Listed here are 18 films with (110) faces together with their electron affinity, mean nearest-neighbour distance and ionisation energy, each calculated with PBEsol in the unnamed code.

| crystal | crystal structure | film | electron affinity (eV) | mean nearest-neighbour distance (Å) | ionisation energy (eV) |
|---|---|---|---|---|---|
| AlAs(110) | zinc blende | 6.0 Å | 5.146 | 2.44 | 5.38 |
| Cs2PtBr6(110) | – | 8 Å, Br at the surface | 4.734 | 2.72 | 6.38 |
| Mg2V2O7(110) | C2/m | 5.0 Å | 4.694 | 1.76 | 7.47 |
| Mg5Zn2O7(110) | – | 10 Å, Zn at the surface | 4.535 | 2.06 | 5.77 |
| AgGaS2(110) | I-42d | 18.0 Å | 4.514 | 2.32 | 5.87 |
| InCuSe2(110) | I-42d | 10.2 Å | 4.477 | 2.41 | 5.01 |
| AlP(110) | zinc blende | 7.7 Å | 4.460 | 2.33 | 5.79 |
| CdSiP2(110) | I-42d | 10.0 Å | 4.450 | 2.30 | 5.48 |
| TiPtGe(110) | half-Heusler | 10.5 Å | 4.216 | 2.51 | 4.34 |
| GaCuSe2(110) | I-42d | 9.8 Å | 4.120 | 2.36 | 5.17 |
| LaBiTe2O(110) | P4/nmm | 8.5 Å | 4.098 | 2.63 | 4.46 |
| AlGa2Sb3(110) | C222_1 | 11.6 Å | 4.076 | 2.67 | 4.60 |
| MgSe(110) | rock salt | 9.7 Å | 4.029 | 2.64 | 4.80 |
| GaBi(110) | zinc blende | 9.0 Å | 3.997 | 2.73 | 4.05 |
| HgZnTe2(110) | I-42d | 8.9 Å | 3.909 | 2.64 | 5.05 |
| CdTe(110) | zinc blende | 9.2 Å | 3.846 | 2.76 | 5.28 |
| MgF2(110) | rutile | 16.4 Å | 2.919 | 1.97 | 8.85 |
| HfO2(110) | Pca2_1 | 3.6 Å | 2.205 | 1.97 | 6.39 |

The mean nearest-neighbour distance ranges from 1.76 Å for Mg2V2O7(110) to 2.76 Å for CdTe(110). A larger mean nearest-neighbour distance generally goes together with a lower ionisation energy in this table. Comparing Cs2PtBr6(110) with InCuSe2(110) gives a counterexample. The mean nearest-neighbour distance is larger for Cs2PtBr6(110) (2.72 Å against 2.41 Å), while the ionisation energy is higher (6.38 eV against 5.01 eV). A similar mean nearest-neighbour distance does not imply a similar ionisation energy: Cs2PtBr6(110) (2.72 Å) and GaBi(110) (2.73 Å) have values of the ionisation energy of 6.38 eV and 4.05 eV.